Calculated Young's modulus, bulk modulus, formation energy and maximum zone-centre phonon frequency without LO shift of crystals of space group Pmmm

Each row of the table belongs to one of 16 crystals of space group Pmmm and gives Young's modulus, bulk modulus, formation energy and maximum zone-centre phonon frequency without LO shift, calculated with PET-OMat-S in UPET.

| crystal | Young's modulus (GPa) | bulk modulus (GPa) | formation energy (eV/atom) | max. phonon at Γ, no LO shift (cm⁻¹) |
|---|---|---|---|---|
| Fe2CoCu | 140.03 | 145.8 | 0.0812 | 278.6 |
| Ni2CuIr | 230.40 | 202.1 | 0.0419 | 247.3 |
| Fe2CoNi | 126.37 | 148.4 | -0.0037 | 283.6 |
| MnFeNiPd | 140.91 | 90.2 | -0.0324 | 262.5 |
| MnFe2Ni3 | 154.49 | 97.0 | -0.0365 | 277.1 |
| MnFe3Pd2Pt2 | 139.82 | 119.8 | -0.1269 | 249.7 |
| Ta3Si5 | 238.03 | 165.3 | -0.2099 | 403.2 |
| ZrNbNi2Si4 | 83.26 | 143.8 | -0.2432 | 319.9 |
| CaLiAlAs2 | 32.99 | 35.3 | -0.2852 | 377.3 |
| NbV3Si4 | 175.91 | 167.2 | -0.2900 | 442.1 |
| Ta2Al3Ru3 | 152.20 | 190.1 | -0.4440 | 387.0 |
| Ta2AlIr | 224.93 | 205.0 | -0.4531 | 317.9 |
| Al4NiCu2Ir | 138.29 | 148.3 | -0.5006 | 379.7 |
| Ti4Al7Pt | 166.85 | 116.9 | -0.5334 | 351.1 |
| MgSnS2 | 78.40 | 61.5 | -0.8629 | 303.7 |
| CsCdI2Cl | 21.24 | 18.2 | -1.2342 | 196.7 |

Of the crystals in the table, Ta3Si5 has the highest Young's modulus, 238.03 GPa, and CsCdI2Cl the lowest Young's modulus, 21.24 GPa. Crystals with a higher Young's modulus mostly have a higher bulk modulus as well, though not without exceptions. Against the trend, the bulk modulus of MnFe2Ni3 (97.0 GPa) is lower than that of Fe2CoNi (148.4 GPa), even though the Young's modulus of MnFe2Ni3 is higher, 154.49 GPa against 126.37 GPa. Likewise, MnFeNiPd has a higher Young's modulus than ZrNbNi2Si4 (140.91 GPa vs. 83.26 GPa), and still the bulk modulus of MnFeNiPd, 90.2 GPa, is lower than that of ZrNbNi2Si4, 143.8 GPa. Taking the 3 crystals that contain tantalum as one group, their mean Young's modulus is 205.05 GPa, against 125.30 GPa for the rest. MnFe2Ni3 and Ta2Al3Ru3 have nearly the same Young's modulus, 154.49 GPa and 152.20 GPa, yet clearly different values of bulk modulus: 97.0 GPa and 190.1 GPa.